# Comparing crystals of three elements by elastic constant C44 and minimum optical phonon frequency

Here the calculated elastic constant C44 and minimum optical phonon frequency are shown for 15 crystals of three elements. The values come from r2SCAN calculations carried out in the unnamed plane-wave code.

```
crystal   structure  C44 (GPa)  min. optical phonon at Γ (cm⁻¹)
TaNbN        P4/nmm      90.91                            99.13
AlFeCo2     Heusler     163.02                           255.40
LiCuS      P4_2/mmc      44.88                            48.79
ZnGeSb2       I-42d      41.04                            54.83
Y3AlO6           R3      77.10                           161.97
GaCuAg         P3m1      22.16                            66.90
Hg5Se2S3      I-4m2      21.15                            11.64
Hg3TeS2        P3m1      10.46                            14.06
Zn2AgAu     Heusler      60.27                            96.57
SrCuN      P6_3/mmc      50.33                           101.36
Fe6Ge2C       P-62m     114.73                            75.18
B2PN          P-4m2     250.61                           425.62
Cd2TeSe         R3m      12.44                            30.82
GePb4C3       P-43m      45.91                            58.22
TiCo6W        P-6m2     126.23                           130.99
```

In this table, a higher minimum optical phonon frequency mostly goes along with a higher elastic constant C44. Fe6Ge2C and SrCuN are one counterexample. The minimum optical phonon frequency of SrCuN (101.36 cm⁻¹) is higher than that of Fe6Ge2C (75.18 cm⁻¹), but the elastic constant C44 of SrCuN (50.33 GPa) is lower than that of Fe6Ge2C (114.73 GPa).